# Table of Fermi velocity and maximum atomic spin moment for crystals with the Heusler structure

The table below lists the calculated Fermi velocity and maximum atomic spin moment of 7 crystals with the Heusler structure, obtained with LAK in VASP. Structural relaxation was not part of these runs: it had been done before with PBE.

| crystal | mean Fermi velocity (×10⁵ m/s) | max. spin moment of an atom (μB) |
|---|---|---|
| TiAl2Pt | 4.9 | 1.6 |
| MnRh2Ge | 6.5 | 3.9 |
| Li2MnSn | 6.7 | 4.4 |
| MnFe2Ge | 2.8 | 2.7 |
| MnCo2Ge | 5.1 | 3.3 |
| GaNi2Ru | 4.2 | 1.8 |
| TiCo2Sn | 4.5 | 1.4 |

If the rows are compared pairwise, the one with the higher Fermi velocity usually also has the larger maximum atomic spin moment. TiAl2Pt runs against this trend. Its Fermi velocity is higher than that of MnFe2Ge (4.9 ×10⁵ m/s against 2.8 ×10⁵ m/s), yet its maximum atomic spin moment is smaller (1.6 μB against 2.7 μB).